# Table of band gaps for a set of crystals of space group P3m1

Using GPAW 26.7.0 with WC+SOC, we computed the band gaps for a set of 9 crystals of space group P3m1, listed in the table that follows. All calculations start from structures relaxed earlier with PBEsol. Mean atomic masses are included for reference. They come from the formulas, not from the calculations.

```
crystal      band gap (eV)  mean atomic mass (u)
Ga6SbAs5              0.00                    76
Ga3As2N               0.00                    62
Ga6As5N               0.00                    67
Ga3SbAs2              0.00                    80
MgZn2Cd3Te6           0.48                   105
GaInP2                0.58                    62
Ga3As2P               0.67                    65
Ga2AsP                0.75                    61
Al2AsP                1.51                    40
```

- Take Ga3As2N and Ga2AsP. Their mean atomic mass is almost the same, 62 u and 61 u, but the band gap comes out clearly different, 0.00 eV and 0.75 eV.
- There is a general tendency for a higher mean atomic mass to come with a smaller band gap, with some exceptions.
- Compare MgZn2Cd3Te6 with Ga3As2N: the mean atomic mass is higher for MgZn2Cd3Te6 (105 u against 62 u), while the band gap is larger (0.48 eV against 0.00 eV).
- Of all the crystals, 4 contain phosphorus. Their mean band gap is 0.88 eV, against 0.10 eV for the remaining ones.